For 9 crystals that contain lithium, the mean nearest-neighbour distance, formation energy and density were calculated with PBEsol using the unnamed plane-wave code, and the results are collected below.

```json
[
  {"crystal": "LiAuSe", "structure": "P6_3/mmc", "mean nearest-neighbour distance (Å)": 2.7019, "formation energy (eV/atom)": -0.48, "density (g/cm³)": 8.05},
  {"crystal": "LiNb2O5", "structure": "Cmmm", "mean nearest-neighbour distance (Å)": 2.0631, "formation energy (eV/atom)": -2.51, "density (g/cm³)": 4.71},
  {"crystal": "Na3LiC2O6", "structure": "Cm", "mean nearest-neighbour distance (Å)": 1.6112, "formation energy (eV/atom)": -1.78, "density (g/cm³)": 2.36},
  {"crystal": "LiVP3HO10", "structure": "C2", "mean nearest-neighbour distance (Å)": 1.5261, "formation energy (eV/atom)": -2.13, "density (g/cm³)": 2.20},
  {"crystal": "LiBiPCl", "structure": "Pmn2_1", "mean nearest-neighbour distance (Å)": 2.5497, "formation energy (eV/atom)": -0.81, "density (g/cm³)": 5.12},
  {"crystal": "Li3AlGa2Se3S3", "structure": "Cm", "mean nearest-neighbour distance (Å)": 2.5125, "formation energy (eV/atom)": -0.94, "density (g/cm³)": 4.16},
  {"crystal": "Li13Ge5", "structure": "P-3m1", "mean nearest-neighbour distance (Å)": 2.5816, "formation energy (eV/atom)": -0.38, "density (g/cm³)": 2.87},
  {"crystal": "Li12Sc4SO11", "structure": "Amm2", "mean nearest-neighbour distance (Å)": 1.9468, "formation energy (eV/atom)": -2.17, "density (g/cm³)": 2.40},
  {"crystal": "NaLi2Rh3O6", "structure": "C2/m", "mean nearest-neighbour distance (Å)": 2.0774, "formation energy (eV/atom)": -1.23, "density (g/cm³)": 6.21}
]
```

LiAuSe has the highest density in the table, at 8.05 g/cm³, and LiVP3HO10 the lowest, at 2.20 g/cm³. Crystals with a higher density mostly have a larger mean nearest-neighbour distance as well. NaLi2Rh3O6 and Li13Ge5 go against this: NaLi2Rh3O6 has a density of 6.21 g/cm³ and Li13Ge5 one of 2.87 g/cm³, but the mean nearest-neighbour distance is 2.0774 Å for NaLi2Rh3O6 and 2.5816 Å for Li13Ge5, so that of NaLi2Rh3O6 is smaller.